Calculated band gaps of crystals of two elements

Using GPAW with GLLB-SC, I obtained band gaps for 8 crystals of two elements. These are listed in the table. All structures used here had first been relaxed with PBEsol. Unlike the other values, the mean atomic mass follows from the formula alone.

```
crystal            mean atomic mass (u)  band gap (eV)
BiCl3 (ReO3 type)                    79           2.30
Ga2Se3 (P6_122)                      75           2.23
LiI (CsCl type)                      67           4.31
Zr3N4 (Fd-3m)                        47           2.03
TiS2 (I-42d)                         37           2.55
ZnF2 (P6_222)                        34           8.29
Si9Ge (Imm2)                         33           0.93
P3N5 (Imm2)                          20           4.89
```

In this table, knowing the band gap of a crystal tells me little about its mean atomic mass.